The table holds 6 beryllium vacancies with their outward shift of the neighbours, defect formation energy and maximum shift of a host atom, all calculated with PBEsol using VASP.

```
crystal     crystal structure                                      defect  mean outward shift of neighbours (Å)  defect formation energy (eV)  max. shift of a host atom (Å)
Be3Cd3SeS5               P3m1  Be vacancy (site 3 of 3), cell of 35 atoms                                   0.3                           3.9                           0.38
Zn3BeO4                 I-42m                Be vacancy, cell of 31 atoms                                   0.2                           8.4                           0.24
K2Be2AsP                P-6m2  Be vacancy (next to 3 P), cell of 23 atoms                                   0.2                           2.1                           0.19
Be5SO4                    R3m  Be vacancy (site 4 of 5), cell of 39 atoms                                   0.1                           3.0                           0.23
BeCo2Si               Heusler                Be vacancy, cell of 31 atoms                                   0.0                           1.3                           0.02
Be4NiSi                 F-43m                Be vacancy, cell of 23 atoms                                  -0.1                           0.1                           0.07
```

On the whole the defect formation energy goes up with the maximum shift of a host atom, with some exceptions. Compare the Be vacancy in Be3Cd3SeS5 and the Be vacancy in Zn3BeO4. The maximum shift of a host atom of the Be vacancy in Be3Cd3SeS5 is larger (0.38 Å against 0.24 Å), and still its defect formation energy is lower (3.9 eV against 8.4 eV). The defect formation energy of the Be vacancy in Zn3BeO4, 8.4 eV, is the highest defect formation energy here, while that of the Be vacancy in Be4NiSi, 0.1 eV, is the lowest defect formation energy. These are neutral defects, and their energies assume atoms are exchanged with the pure elements.